The table lists 17 point defects in crystals that contain nickel together with their substitution energy and density of states near the Fermi level, as calculated with PBE in GPAW.

| crystal | crystal structure | defect | substitution energy (eV) | DOS within 0.4 eV of the Fermi level (states/eV per atom) |
|---|---|---|---|---|
| Fe6NiPt | Fm-3m | Cu-doped, cell of 32 atoms | 0.24 | 1.10 |
| V6FeNi | Pm-3 | Cr-doped, cell of 32 atoms | 0.72 | 1.07 |
| FeCoNi | I4mm | Ga-doped, cell of 27 atoms | −0.52 | 1.06 |
| FeNiB | Amm2 | Pd-doped, cell of 24 atoms | 0.76 | 0.81 |
| CoNi2S4 | I4_1/amd | Ag-doped, cell of 28 atoms | 1.25 | 0.57 |
| NiPS | P2_13 | Br-doped, cell of 24 atoms | 1.32 | 0.51 |
| NiAsSe | P2_13 | P-doped, cell of 24 atoms | 0.13 | 0.49 |
| GaNi | CsCl type | In-doped, cell of 32 atoms | 0.78 | 0.47 |
| AlNi | CsCl type | Cr-doped, cell of 32 atoms | 1.53 | 0.47 |
| Al2NiRu | Heusler | Pt-doped, cell of 32 atoms | −0.73 | 0.37 |
| Co3NiSi4 | R3 | Mn-doped, cell of 32 atoms | −0.16 | 0.36 |
| Co3NiSi8 | Pmmm | Fe-doped, cell of 24 atoms | 0.57 | 0.33 |
| NiSi2 | fluorite | Sn-doped, cell of 24 atoms | 1.22 | 0.30 |
| Al3Ni2 | P-3m1 | Ga-doped, cell of 30 atoms | 0.31 | 0.29 |
| CoNiSi4 | R-3m | Ag-doped, cell of 24 atoms | 3.73 | 0.25 |
| Co2Ni3Si10 | Immm | Fe-doped, cell of 30 atoms | −0.08 | 0.23 |
| CoNi3Si8 | Pm-3m | Pt-doped, cell of 24 atoms | 0.21 | 0.22 |

The density of states near the Fermi level and the substitution energy don't seem to be connected in any clear way here. Cu-doped Fe6NiPt comes out on top for density of states near the Fermi level with 1.10 states/eV per atom, while Pt-doped CoNi3Si8 sits at the bottom with 0.22 states/eV per atom. If we take only the 4 crystals that contain iron, their mean density of states near the Fermi level is 1.01 states/eV per atom, while the rest of the table averages 0.37 states/eV per atom. The defects are neutral, and their energies are for atoms exchanged with the pure elements.